## Calculated net spin moments per atom for crystals of space group Cm that contain oxygen

The table lists the net spin moments per atom of 10 crystals of space group Cm that contain oxygen, calculated with r2SCAN in VASP. The geometries had been relaxed with a different method, PBE+U, prior to these calculations. The mean atomic mass was not a result of the calculations. It followed directly from the formula.

| crystal | mean atomic mass (u) | net moment per atom (μB) |
|---|---|---|
| CaMg2Fe2O5 | 28.0 | 0.000 |
| Mn2CoPO7 | 28.3 | 0.000 |
| K2Na6Ni5O10 | 29.1 | 0.087 |
| Mn6O7F5 | 29.8 | 1.277 |
| ScFe7O12 | 31.4 | 0.250 |
| V4AgO10 | 31.4 | 0.067 |
| NbNi2AsO7 | 36.1 | 0.000 |
| Ni7BiO12 | 40.6 | 0.350 |
| Li2CoBiO4 | 43.2 | 0.000 |
| BaVFeO4 | 44.0 | 0.000 |

No clear relation between mean atomic mass and net spin moment per atom was seen in this table.